The table lists the electron affinity and band gap of 17 single layers, all calculated with PBEsol in ABINIT. Before these calculations, all structures were relaxed with a different method, PBE.

| crystal | electron affinity (eV) | band gap (eV) |
|---|---|---|
| BN | 1.3 | 4.60 |
| AlN | 2.5 | 2.93 |
| AgPb4ClO4 | 2.8 | 2.87 |
| InBr | 2.8 | 2.33 |
| GaN | 3.2 | 2.16 |
| InI | 2.9 | 2.07 |
| CuI | 2.8 | 2.04 |
| PtS2 | 4.6 | 1.71 |
| InS | 4.8 | 1.59 |
| WMoSe4 | 3.8 | 1.47 |
| InSe | 4.6 | 1.34 |
| InTe | 4.2 | 1.28 |
| WMoTe4 | 3.7 | 1.07 |
| PtTe2 | 4.1 | 0.73 |
| Sb2Te3 | 4.3 | 0.69 |
| PtTeS | 4.4 | 0.51 |
| VTe2 | 5.0 | 0.20 |

The electron affinity is largest for VTe2 at 5.0 eV and smallest for BN at 1.3 eV. The band gap and the electron affinity tend to move in opposite directions. Where the band gap is larger, the electron affinity is mostly smaller. An exception appears between PtS2 (band gap 1.71 eV, electron affinity 4.6 eV) and WMoTe4 (band gap 1.07 eV, electron affinity 3.7 eV). The band gap is larger for PtS2, but its electron affinity is larger. Crystals that contain nitrogen (3 in the table) reach a mean electron affinity of 2.3 eV, compared with 3.9 eV for the rest.